## Results for crystals that contain boron: shear modulus, entropy at 298 K and formation energy

Listed are 8 crystals that contain boron with their shear modulus, entropy at 298 K and formation energy, as calculated in VASP with PBEsol. Mean atomic masses were taken from the formulas and were not a result of the calculations.

```
crystal           shear modulus (GPa)  mean atomic mass (u)  entropy at 298 K (J/(K·mol of atoms))  formation energy (eV/atom)
ZrAl2B6 (R-3m)                 124.78                  23.3                                   13.8                      −0.306
AlMoB (Cmcm)                   150.16                  44.6                                   17.2                      −0.487
V2MoB6 (R-3m)                  219.90                  29.2                                   12.4                      −0.640
TiTa2B6 (R-3m)                 246.63                  52.7                                   12.9                      −0.880
TiB (Pnma)                     199.81                  29.3                                   13.7                      −0.887
Sc3HfB8 (P6/mmm)               220.00                  33.3                                   11.7                      −0.946
LuZr2B6 (R-3m)                 227.78                  46.9                                   13.1                      −0.978
LuHf2B6 (R-3m)                 239.10                  66.3                                   14.5                      −0.988
```

Of the crystals listed, TiTa2B6 had the highest shear modulus, 246.63 GPa, and ZrAl2B6 the lowest shear modulus, 124.78 GPa. On the whole, a higher shear modulus went with a higher mean atomic mass in this table. Against this tendency, V2MoB6 had a higher shear modulus than AlMoB (219.90 GPa and 150.16 GPa) but a lower mean atomic mass (29.2 u and 44.6 u).